# Substitution energy, distance to the site's neighbours and density of states near the Fermi level across point defects in crystals that contain silicon, as calculated

The substitution energy, distance to the site's neighbours and density of states near the Fermi level shown for these 8 point defects in crystals that contain silicon are calculated values, obtained with r2SCAN in the unnamed plane-wave code.

| crystal | crystal structure | defect | substitution energy (eV) | mean distance to neighbours (Å) | DOS within 0.4 eV of the Fermi level (states/eV per atom) |
|---|---|---|---|---|---|
| Si3Ge2SnC2 | P3m1 | Sb-doped, cell of 32 atoms | 1.45 | 2.22 | 0.1 |
| W2Mo3Si3 | Ibam | Ge-doped, cell of 32 atoms | 1.12 | 2.59 | 0.6 |
| Ti2SiGe | Pmmm | In-doped, cell of 32 atoms | 1.02 | 2.87 | 0.6 |
| Si8GeC7 | Pm | In-doped, cell of 32 atoms | 0.82 | 2.19 | 0.0 |
| TiMoSi | Ima2 | Ge-doped, cell of 24 atoms | 0.73 | 2.58 | 0.7 |
| SiSn | Cm | N-doped, cell of 32 atoms | 0.35 | 2.24 | 0.2 |
| Si3Ge2C | Cm | As-doped, cell of 36 atoms | -0.77 | 2.41 | 0.1 |
| Zr3Ti3SiGe2 | P-62m | As-doped, cell of 54 atoms | -1.06 | 2.81 | 0.6 |

Across the table, distances to the site's neighbours run from 2.19 Å for In-doped Si8GeC7 to 2.87 Å for In-doped Ti2SiGe. In most rows, distance to the site's neighbours and density of states near the Fermi level move together: a larger distance to the site's neighbours usually comes with a higher density of states near the Fermi level. The rule does not hold for every pair. In-doped Ti2SiGe has a larger distance to the site's neighbours than Ge-doped TiMoSi (2.87 Å against 2.58 Å), yet a lower density of states near the Fermi level (0.6 states/eV per atom against 0.7 states/eV per atom). Among the 3 crystals that contain titanium, the mean distance to the site's neighbours is 2.75 Å, compared with 2.33 Å among the others. The defect energies are for neutral defects, with atoms exchanged with the pure elements.